We calculated bulk modulus, Debye temperature and lattice parameter a for 14 crystals of space group Pm-3m. The method was BEEF-vdW, and the program was VASP.

```
crystal,bulk modulus (GPa),elastic Debye temperature (K),a (Å)
TiCr3N4,233,828.4,4.1935
Ti3CrN4,260,864.6,4.2307
TaV3C4,303,789.1,4.2638
Ti4C3N,257,952.4,4.3132
Ta3VC4,314,609.3,4.4196
Hf3CuN4,248,501.4,4.4963
MgHf3N4,244,584.3,4.5031
Hf3CdN4,233,488.6,4.5974
Y3GaO,84,349.7,4.7157
Y3AlO,85,385.7,4.7363
Y3InO,81,327.9,4.7992
Y3ScO,67,264.7,4.8796
Pt4Se3S,119,205.5,5.2802
Ba3InO,31,175.7,5.5476
```

Ta3VC4 has the highest bulk modulus in the table, at 314 GPa. Ba3InO has the lowest, at 31 GPa. Crystals with a higher bulk modulus mostly have a higher Debye temperature as well. The tendency does not hold for Ta3VC4 and Ti4C3N. Ta3VC4 has a higher bulk modulus (314 GPa vs. 257 GPa). Its Debye temperature is nonetheless lower (609.3 K vs. 952.4 K). The 5 crystals that contain oxygen have a mean bulk modulus of 70 GPa. The others average 246 GPa. Each step down the group in Y3AlO 85 GPa, Y3GaO 84 GPa, Y3InO 81 GPa brings a drop in the bulk modulus.